### Computed values: lattice parameter b and effective electron mass of crystals of space group Pm

Below you will find 17 crystals of space group Pm. Their lattice parameter b and effective electron mass were calculated with WC, and SIESTA 5.4.2 was the program used. The column with the mean atomic mass is worked out from the formula and is not an output of the calculations.

| crystal | b (Å) | electron mass (mₑ) | mean atomic mass (u) |
|---|---|---|---|
| WSnO5 | 3.765 | 0.47 | 54.65 |
| Mg2Ge5SnO8 | 4.037 | 0.44 | 41.15 |
| Mg2GeSn5O8 | 4.010 | 0.34 | 52.67 |
| ScZn2Al2InO8 | 3.248 | 0.31 | 33.75 |
| ZnCd3Se2S2 | 4.155 | 0.09 | 78.08 |
| Mg2Zn5CdO8 | 3.273 | 0.18 | 38.49 |
| Mg2Ge3Sn3O8 | 3.997 | 0.40 | 46.91 |
| ZnCd3TeSeS2 | 4.245 | 0.09 | 84.16 |
| MgZn2CdTe3Se | 4.366 | 0.10 | 91.16 |
| Ca4Cl5F3 | 3.909 | 1.12 | 32.88 |
| Si3Ge3N8 | 3.009 | 0.42 | 29.59 |
| MgZnCd2O4 | 3.415 | 0.13 | 47.31 |
| Zr3Si3N8 | 3.162 | 0.83 | 33.57 |
| MgZn2CdO4 | 3.331 | 0.16 | 41.43 |
| MgZn3O4 | 3.238 | 0.21 | 35.56 |
| Mg2Zn3Cd3O8 | 3.352 | 0.14 | 44.37 |
| Cd4TeSeS2 | 4.294 | 0.07 | 90.04 |

As a general pattern, the mean atomic mass tends to be lower where the effective electron mass is larger. Some crystals may not follow it. Exceptions do occur, such as WSnO5 compared with Mg2Zn5CdO8. With 0.47 mₑ against 0.18 mₑ, WSnO5 has the larger effective electron mass, but its mean atomic mass (54.65 u) is higher than that of Mg2Zn5CdO8 (38.49 u). Likewise, comparing Mg2GeSn5O8 and MgZn2CdO4 shows that the tendency does not always hold. The effective electron mass is larger for Mg2GeSn5O8 (0.34 mₑ) than for MgZn2CdO4 (0.16 mₑ), but the mean atomic mass is higher for Mg2GeSn5O8 (52.67 u) than for MgZn2CdO4 (41.43 u).

Keep in mind that these calculations say nothing about whether every crystal here can actually be made. Some are known only on paper.